# Calculated distance to the site's neighbours and change in volume per atom of point defects in crystals that contain tin

Calculations with PBE in VASP were carried out for 13 point defects in crystals that contain tin, and the resulting distance to the site's neighbours and change in volume per atom are tabulated below.

| crystal | crystal structure | defect | mean distance to neighbours (Å) | change in volume (%) |
|---|---|---|---|---|
| SnPbTeS | R3m | As-doped, cell of 28 atoms | 3.00 | -3.8 |
| Si6GeSn5 | P3m1 | Sb-doped, cell of 36 atoms | 2.72 | 0.6 |
| SiSnC2 | P6_3mc | N-doped, cell of 32 atoms | 2.11 | 0.0 |
| Si5Sn3 | Pm | 5% B | 2.25 | -3.0 |
| CdSnS3 | R-3 | In-doped, cell of 30 atoms | 2.62 | 0.9 |
| ZnSnO3 | R32 | 25% Ag | 2.24 | 3.1 |
| Si4Ge7Sn3 | R3m | 14.3% C | 2.28 | -8.0 |
| Tl2SnAs2S6 | P-3 | Cd-doped, cell of 33 atoms | 2.57 | -0.1 |
| Sn2TeS3 | Ima2 | 16.7% Cl | 2.85 | 2.4 |
| Si7Sn | R3m | Bi-doped, cell of 32 atoms | 2.66 | 0.3 |
| Si3Sn2C5 | P3m1 | P-doped, cell of 30 atoms | 2.26 | 3.7 |
| SnC | zinc blende | 6.25% B | 2.23 | 0.9 |
| SnO2 | Cmmm | 6.25% P, −2.4% biaxial strain in the (110) plane | 2.40 | 5.0 |

No clear relation between the distance to the site's neighbours and the change in volume per atom can be seen in this table. A similar distance to the site's neighbours does not guarantee a similar change in volume per atom. For Si5Sn3 with 5% B and ZnSnO3 with 25% Ag, the distance to the site's neighbours is 2.25 Å and 2.24 Å, but the change in volume per atom is -3.0 % and 3.1 %.